## Results for crystals of three elements: effective electron mass and formation energy

For each of 7 crystals of three elements, the table lists the effective electron mass and formation energy. These are computed values, obtained with r2SCAN as implemented in VASP 6.6.1.

| crystal | electron mass (mₑ) | formation energy (eV/atom) |
|---|---|---|
| HgSO4 (F-43m) | 0.483 | −0.9583 |
| AlIn5As6 (Cm) | 0.031 | −0.4217 |
| PbAs2O6 (P-31m) | 0.367 | −1.4462 |
| Si8Ge7C (C2) | 0.283 | 0.0752 |
| KMgF3 (cubic perovskite) | 0.517 | −3.6096 |
| ZnCdSe2 (P-4m2) | 0.108 | −0.7840 |
| K2GeBr6 (P4/mnc) | 0.479 | −1.3412 |

Of the crystals in the table, Si8Ge7C has the highest formation energy (0.0752 eV/atom) and KMgF3 the lowest (−3.6096 eV/atom). There is a tendency for the formation energy to be lower when the effective electron mass is larger. Compare HgSO4 with PbAs2O6. The effective electron mass of HgSO4 is larger (0.483 mₑ against 0.367 mₑ), while its formation energy is higher (−0.9583 eV/atom against −1.4462 eV/atom), contrary to the tendency.